## Densities of states near the Fermi level for a set of crystals that contain tantalum

The following 12 crystals that contain tantalum were calculated with PBE in Elk, and the table gives their densities of states near the Fermi level. The input structures were relaxed with r2SCAN prior to this work. The mean atomic mass requires no calculation beyond the formula of each crystal.

| crystal | mean atomic mass (u) | DOS within 0.2 eV of the Fermi level (states/eV per atom) |
|---|---|---|
| TaPtIrW (Pmm2) | 188.02 | 0.67 |
| TaAg (Cmmm) | 144.41 | 0.66 |
| TiTaWMo (Pmmn) | 127.15 | 1.01 |
| TaWN2 (P3m1) | 98.20 | 0.76 |
| TaNbN (P4/nmm) | 95.95 | 0.57 |
| TaNbP2 (P4/mmm) | 83.95 | 0.71 |
| Ta3SiC4 (P-43m) | 77.37 | 0.56 |
| TaNbCN (P4/mmm) | 74.97 | 0.41 |
| TaNbC2 (P4/mmm) | 74.47 | 0.34 |
| TaMo3N4 (P2/m) | 65.60 | 0.48 |
| TaVCN (P4/mmm) | 64.48 | 0.56 |
| TiTaCN (P4/mmm) | 63.71 | 0.35 |

The density of states near the Fermi level ranges from 0.34 states/eV per atom for TaNbC2 to 1.01 states/eV per atom for TiTaWMo. Crystals with a higher mean atomic mass tend to have a higher density of states near the Fermi level as well, though not in every case. TaNbCN and TaVCN do not follow this tendency. TaNbCN has the higher mean atomic mass (74.97 u against 64.48 u), but its density of states near the Fermi level (0.41 states/eV per atom) is lower than that of TaVCN (0.56 states/eV per atom). Another case: with mean atomic mass values of 188.02 u for TaPtIrW and 127.15 u for TiTaWMo, TaPtIrW has the higher mean atomic mass, while its density of states near the Fermi level of 0.67 states/eV per atom is lower than the value of 1.01 states/eV per atom found for TiTaWMo. The 3 crystals that contain tungsten have a mean density of states near the Fermi level of 0.81 states/eV per atom. For the others the mean is 0.52 states/eV per atom.

These calculations do not establish whether all of these crystals can be made. Some exist only on paper.